### Mean nearest-neighbour distances across crystals of space group P321

We ran SevenNet-0 calculations in SevenNet on 10 crystals of space group P321, and what you see in the table are the resulting mean nearest-neighbour distances. The mean atomic mass is set by the formula alone, and the calculations don't enter into it.

```
crystal         mean nearest-neighbour distance (Å)  mean atomic mass (u)
Ba3TaGa3Si2O14                                1.877                    47
Co7Rh3Ru2                                     2.525                    77
Ba3NbGa3Si2O14                                1.878                    43
SiGeO4                                        1.672                    27
Zr3Nb3Hg2                                     2.781                   119
ZrSiO4                                        1.771                    31
W2Mo4Si3C3                                    2.291                    73
SnSiO4                                        1.758                    35
Ba3VGa3Si2O14                                 1.870                    41
LiCu2F6                                       1.905                    28
```

Now compare mean atomic mass with mean nearest-neighbour distance: crystals with a higher mean atomic mass mostly have a larger mean nearest-neighbour distance too. Against the trend, Ba3VGa3Si2O14 has a higher mean atomic mass than LiCu2F6, 41 u against 28 u, and a mean nearest-neighbour distance that is smaller, 1.870 Å against 1.905 Å. In the series Ba3VGa3Si2O14 1.870 Å, Ba3NbGa3Si2O14 1.878 Å, Ba3TaGa3Si2O14 1.877 Å, one element is swapped for the next one down its group, but the mean nearest-neighbour distance doesn't follow a steady direction.